# Summary of maximum atomic spin moments for crystals that contain thallium

Below are the maximum atomic spin moments of 7 crystals that contain thallium, as calculated using HSE06 in VASP. Relaxed structures from PBEsol served as the starting point for these calculations. Mean atomic masses are taken from the formulae rather than from the calculations.

```
crystal      structure  mean atomic mass (u)  max. spin moment of an atom (μB)
TlFe3Te3        P6_3/m                107.82                               2.8
Mn3TlTe3        P6_3/m                107.43                               1.7
Tl2OsBr3Cl3       Fmm2                105.01                               1.6
DyTl2CuCl6       Fm-3m                 84.75                               4.9
MnTl4SnF12        R-3m                 67.73                               2.9
KMnTlF4           I4mm                 53.49                               4.6
TlCu2Se2O10       C2/m                 43.29                               0.4
```

No clear trend links mean atomic mass with maximum atomic spin moment across these crystals. DyTl2CuCl6 shows the largest maximum atomic spin moment in the table, at 4.9 μB, whilst TlCu2Se2O10 shows the smallest, at 0.4 μB.